For 14 crystals of space group Fm-3m that contain silver, the volume per atom, bulk modulus and Young's modulus were calculated with PET-OMAD-S, using UPET, and are collected in the table.

```
crystal     volume per atom (Å³)  bulk modulus (GPa)  Young's modulus (GPa)
Cs2AgBiBr6                  35.0               25.29                  24.79
Cs2InAgBr6                  32.5               26.81                  27.17
Rb2InAgBr6                  32.0               27.32                  27.78
Cs2AgAsBr6                  31.7               26.91                  26.91
K2InAgBr6                   31.7               28.04                  25.73
Cs2AgSbCl6                  29.6               29.63                  27.58
Cs2InAgCl6                  28.0               31.81                  32.34
K2InAgCl6                   27.0               31.79                  26.07
MgAg6Cl8                    21.3               45.65                  24.81
Nb3Ag                       17.3              167.40                  99.24
NbAg3                       16.8              140.77                  86.79
LiAg7                       16.3              100.95                  97.61
Li3Ag                       16.2               26.35                  22.66
AgW2O6                      12.7              235.34                 272.59
```

In general, the Young's modulus is higher where the bulk modulus is higher. One exception is given by MgAg6Cl8 and Rb2InAgBr6, with values of bulk modulus of 45.65 GPa and 27.32 GPa and values of Young's modulus of 24.81 GPa and 27.78 GPa. Here the crystal with the higher bulk modulus, MgAg6Cl8, has the lower Young's modulus.

Another exception is found for K2InAgBr6 and Cs2InAgBr6. Although K2InAgBr6 has the higher bulk modulus (28.04 GPa against 26.81 GPa), its Young's modulus of 25.73 GPa is lower than that of Cs2InAgBr6 (27.17 GPa). Among the listed crystals, 5 contain bromine. Their mean bulk modulus is 26.87 GPa, compared with 89.97 GPa for the rest. The highest bulk modulus in the table is found for AgW2O6 (235.34 GPa), the lowest for Cs2AgBiBr6 (25.29 GPa). The bulk modulus decreases steadily down the group in the series K2InAgBr6 28.04 GPa, Rb2InAgBr6 27.32 GPa, Cs2InAgBr6 26.81 GPa, in which only one element is varied.